# Calculated density of states near the Fermi level and work function of films with (001) faces

The following table gives the density of states near the Fermi level and work function of 19 films with (001) faces, as calculated in GPAW with LDA. The structures used here come from an earlier relaxation with PBE.

```
crystal,crystal structure,film,DOS within 0.2 eV of the Fermi level (states/eV per atom),work function (eV)
Ta2NbC3(001),Immm,14.3 Å,0.434,4.466
InAuSn(001),C2/m,11.6 Å,0.454,4.366
Ta2NbSi3Ge3(001),C2,13.4 Å,0.657,4.581
HfC(001),rock salt,16.3 Å,0.133,4.521
PtSn4(001),Ccce,6.5 Å,0.521,4.329
TiSiGe(001),C2/c,10.9 Å,0.700,4.188
W2MoSi6(001),Immm,14.5 Å,0.437,5.151
AlNi(001),–,"10 Å, Al at the surface",0.582,3.993
NaIn(001),Fd-3m,5.6 Å,0.638,3.270
Hf2TiCN2(001),I4/mmm,20.6 Å,0.282,2.850
TiRuSi(001),–,"7 Å, Si at the surface",1.067,3.938
Ti3Al2Ga(001),P2/m,20.8 Å,1.039,4.573
Ru(001),–,"10 Å, Ru at the surface",1.540,5.174
Hf2Cd(001),I4/mmm,6.9 Å,2.049,4.354
InP(001),rock salt,8.3 Å,0.614,5.051
TiVSi4(001),P2/c,8.1 Å,0.652,4.383
VO2(001),rutile,7.1 Å,0.619,5.133
Ag(001),fcc,12.4 Å,0.287,4.685
CdSb4(001),P2_1/c,13.6 Å,0.141,4.716
```

The density of states near the Fermi level does not follow the work function in any clear way across this set.